**Results for crystals of three elements: elastic constant C13, minimum direct gap and elastic constant C12**

For 10 crystals of three elements, the elastic constant C13, minimum direct gap and elastic constant C12 were computed at the PBEsol level in Quantum ESPRESSO 7.5 and are listed here.

```
crystal,C13 (GPa),minimum direct gap (eV),C12 (GPa)
AlPSe4 (I-4),21.13,1.51,3
SrAl2Te4 (I422),16.75,1.47,20
Zn2TeS (P-4m2),50.19,0.87,30
Mg3Se2S (I-4m2),45.06,2.66,30
GaB2P3 (I-4m2),75.77,0.37,34
ZrHfS4 (I-4m2),23.56,0.68,36
AlB2N3 (I-4m2),173.21,3.46,40
YGa2N3 (I-4m2),126.93,1.63,61
ScAsO4 (I4_1/amd),114.54,3.59,61
Al3InO6 (R-3),74.74,3.82,102
```

There was a general trend in the table for the elastic constant C13 to be higher when the elastic constant C12 was higher. Comparing Al3InO6 with AlB2N3 gave an exception. Al3InO6 had a higher elastic constant C12, 102 GPa against 40 GPa, and still an elastic constant C13 that was lower, 74.74 GPa against 173.21 GPa. Al3InO6 came out with the highest elastic constant C12, 102 GPa, while AlPSe4 had the lowest elastic constant C12, 3 GPa.